### A computational survey of volume per atom, formation energy and density in crystals of three elements

We report the volume per atom, formation energy and density of 12 crystals of three elements, calculated at the PET-MAD-S 1.6 level with UPET 0.3.1. Unlike the other columns, the mean atomic mass is determined by the formula and not by calculation.

| crystal | structure | volume per atom (Å³) | formation energy (eV/atom) | mean atomic mass (u) | density (g/cm³) |
|---|---|---|---|---|---|
| Hg3Se2S | P-3m1 | 22.989 | -0.097 | 131.96 | 9.53 |
| TiTaSi4 | P2/c | 14.074 | -0.507 | 56.86 | 6.71 |
| ScHgGe | half-Heusler | 22.390 | -0.199 | 106.06 | 7.87 |
| Nb4As3N | C2 | 16.049 | -0.633 | 76.30 | 7.89 |
| MgPbS2 | Pmmn | 22.345 | -1.142 | 73.91 | 5.49 |
| Cd3SeS2 | P3m1 | 26.451 | -0.801 | 80.05 | 5.03 |
| Cd5Se2S3 | R3m | 26.681 | -0.796 | 81.62 | 5.08 |
| BaSeS | Cc | 31.768 | -1.663 | 82.79 | 4.33 |
| ZrSnTe4 | P-4m2 | 32.069 | -0.379 | 120.06 | 6.22 |
| Cu5AgSn2 | Pm | 14.870 | 0.069 | 82.88 | 9.25 |
| HfPb3F10 | Pmmm | 13.945 | -3.060 | 70.72 | 8.42 |
| Ga2BiSb | Pmm2 | 30.512 | -0.126 | 117.55 | 6.40 |

A higher formation energy is, for the most part, accompanied by a higher mean atomic mass. One exception is TiTaSi4 relative to BaSeS. The formation energy is -0.507 eV/atom for TiTaSi4 and -1.663 eV/atom for BaSeS, but the mean atomic mass of TiTaSi4, 56.86 u, is lower than the 82.79 u of BaSeS. The highest formation energy in the table belongs to Cu5AgSn2 (0.069 eV/atom), and the lowest to HfPb3F10 (-3.060 eV/atom).